Calculations with WC, carried out in FLEUR, yielded the band gaps of the 7 crystals of space group Pm-3m that contain tellurium shown in the table. The structures used had been relaxed beforehand with PBEsol. No calculation is involved in the mean atomic mass, which is given by the formula of each crystal.

| crystal | band gap (eV) | mean atomic mass (u) |
|---|---|---|
| Cd3SnTe4 | 0.0 | 121 |
| Li3TlTe3 | 0.0 | 87 |
| SrPb3Te4 | 0.8 | 152 |
| Sr3PbTe4 | 1.3 | 123 |
| Sr4TeS3 | 2.0 | 72 |
| K8Te3Se | 2.1 | 65 |
| K8TeSe3 | 2.1 | 56 |

A larger band gap is in general accompanied by a lower mean atomic mass. One departure is seen for Sr3PbTe4, whose band gap of 1.3 eV is larger than the 0.0 eV of Li3TlTe3, while its mean atomic mass of 123 u is higher than the 87 u of Li3TlTe3.